Bulk modulus, longitudinal speed of sound and shear modulus of crystals of three elements

The table lists bulk modulus, longitudinal speed of sound and shear modulus for 10 crystals of three elements, calculated with PET-OMat-S in UPET 0.3.1.

| crystal | structure | bulk modulus (GPa) | longitudinal speed of sound (km/s) | shear modulus (GPa) |
|---|---|---|---|---|
| HfTi2C3 | Immm | 245 | 7.62 | 154.8 |
| Ba2PBr | R-3m | 25 | 3.27 | 14.6 |
| FeCoB2 | I-4m2 | 268 | 8.05 | 146.7 |
| CoHS2 | Cmcm | 95 | 6.21 | 34.8 |
| Cu2AgRh | P3m1 | 145 | 4.58 | 49.4 |
| NiPdBi2 | P-3m1 | 88 | 3.39 | 31.4 |
| CrFeSb2 | P-3m1 | 81 | 4.52 | 57.8 |
| Ni2PtRu | R-3m | 228 | 5.26 | 104.9 |
| GaIrRe6 | P4/mmm | 291 | 4.46 | 67.7 |
| Co6WMo | P-6m2 | 242 | 6.03 | 132.0 |

The table shows a tendency toward a higher shear modulus in crystals with a higher longitudinal speed of sound. Against the tendency: longitudinal speed of sound 6.21 km/s for CoHS2 and 4.46 km/s for GaIrRe6, shear modulus 34.8 GPa and 67.7 GPa. The shear modulus of CoHS2 is thus lower despite its higher longitudinal speed of sound.